Here we give the volume per atom and transverse speed of sound for 10 crystals that contain indium. These are calculated values, obtained with SevenNet-0 in SevenNet 0.13.0. The mean atomic mass column needs no calculation, since it is fixed by the formula of each crystal.

```json
[
  {"crystal": "In6Sb2AsP3", "structure": "P31m", "volume per atom (Å³)": 30.166, "mean atomic mass (u)": 91.69, "transverse speed of sound (km/s)": 1.7},
  {"crystal": "AlIn3Sb2P2", "structure": "Cm", "volume per atom (Å³)": 29.509, "mean atomic mass (u)": 84.61, "transverse speed of sound (km/s)": 1.9},
  {"crystal": "In6As5P", "structure": "Cm", "volume per atom (Å³)": 28.985, "mean atomic mass (u)": 91.21, "transverse speed of sound (km/s)": 1.9},
  {"crystal": "InP", "structure": "wurtzite", "volume per atom (Å³)": 26.352, "mean atomic mass (u)": 72.90, "transverse speed of sound (km/s)": 2.5},
  {"crystal": "Lu3InS4", "structure": "Pm-3m", "volume per atom (Å³)": 20.472, "mean atomic mass (u)": 96.00, "transverse speed of sound (km/s)": 1.5},
  {"crystal": "In3Ag5O4", "structure": "C2/m", "volume per atom (Å³)": 19.575, "mean atomic mass (u)": 78.98, "transverse speed of sound (km/s)": 1.1},
  {"crystal": "Mn5In6Co", "structure": "Immm", "volume per atom (Å³)": 19.463, "mean atomic mass (u)": 85.21, "transverse speed of sound (km/s)": 1.9},
  {"crystal": "YAlIn2O6", "structure": "R3", "volume per atom (Å³)": 12.480, "mean atomic mass (u)": 44.15, "transverse speed of sound (km/s)": 3.3},
  {"crystal": "AlGa2InO6", "structure": "Cm", "volume per atom (Å³)": 11.468, "mean atomic mass (u)": 37.72, "transverse speed of sound (km/s)": 3.2},
  {"crystal": "Sc3Al2InN6", "structure": "Cm", "volume per atom (Å³)": 10.766, "mean atomic mass (u)": 32.31, "transverse speed of sound (km/s)": 4.7}
]
```

On the whole, the higher the transverse speed of sound, the lower the mean atomic mass. In6As5P goes against the trend when set beside In3Ag5O4. Its transverse speed of sound is higher, 1.9 km/s against 1.1 km/s, while its mean atomic mass is higher, 91.21 u against 78.98 u. Calculations of this kind do not show whether all of these crystals can be made, and some of them exist only on paper.